Calculated mean nearest-neighbour distance and density for crystals that contain platinum

This table covers 10 crystals that contain platinum. It shows mean nearest-neighbour distance and density. These were computed with revPBE, using SIESTA 5.4.2. Mean atomic mass comes from the formula alone. No calculation is needed.

```
crystal,structure,mean nearest-neighbour distance (Å),density (g/cm³),mean atomic mass (u)
Pt2Si,I4/mmm,2.5053,14.4,139.4
Al2CuPt2Ir,P-4m2,2.5491,11.1,116.6
Cu3Pt,Cu3Au type,2.6557,12.1,96.4
Ni3Pt,Cu3Au type,2.6052,12.3,92.8
Ni2Pt2Si3Ge,Pm,2.4113,9.5,83.1
Ni2PtRuSi4,Pm,2.3714,8.0,65.7
ZrTi2PtSi4,Pm,2.5043,6.3,61.8
Al8Ag2PtRu,C2,2.6496,5.9,60.6
Ni3PtSi4,Pm,2.3361,7.6,60.4
Al8Cu2PtRu,C2,2.5719,5.6,53.3
```

Knowing the mean nearest-neighbour distance of a crystal here does not help to guess its mean atomic mass. The mean nearest-neighbour distance ranges from 2.3361 Å for Ni3PtSi4 to 2.6557 Å for Cu3Pt. Volumes from revPBE are usually slightly larger than measured ones, and densities slightly lower. These calculations do not show whether all of these crystals can be made. Some exist only on paper.